Crystals of space group Cc that contain sulfur: computed mean nearest-neighbour distance and density

The following mean nearest-neighbour distance and density of 12 crystals of space group Cc that contain sulfur were calculated with VASP at the PBE level. Mean atomic masses are taken from the formulas, not from the calculations.

| crystal | mean nearest-neighbour distance (Å) | density (g/cm³) | mean atomic mass (u) |
|---|---|---|---|
| Si2CSO | 1.790 | 2.4 | 23 |
| SiGeCSO | 1.820 | 3.1 | 32 |
| BaLiB3S6 | 1.990 | 2.4 | 34 |
| Na2In2GeS6 | 2.431 | 3.1 | 49 |
| Cu2GeS3 | 2.274 | 4.3 | 49 |
| Cu2SnS3 | 2.337 | 4.6 | 57 |
| BaSeS | 2.607 | 4.2 | 83 |
| Cd3TeSeS | 2.640 | 5.2 | 96 |
| Hg4GeS6 | 2.413 | 6.4 | 97 |
| Au2SnS3 | 2.351 | 5.1 | 101 |
| Au2PbS3 | 2.377 | 5.5 | 116 |
| Pb4TeS3 | 3.021 | 7.5 | 132 |

Crystals with a higher mean atomic mass mostly have a higher density as well, though not without exception. Compare BaLiB3S6 with SiGeCSO: the mean atomic mass is 34 u against 32 u, while the density is 2.4 g/cm³ against 3.1 g/cm³, so the density of BaLiB3S6 is lower despite its higher mean atomic mass. The lower density of BaLiB3S6 compared with SiGeCSO comes from looser packing, not from lighter atoms. The volume per atom is 23.189 Å³ against 17.289 Å³, which outweighs the heavier atoms of BaLiB3S6.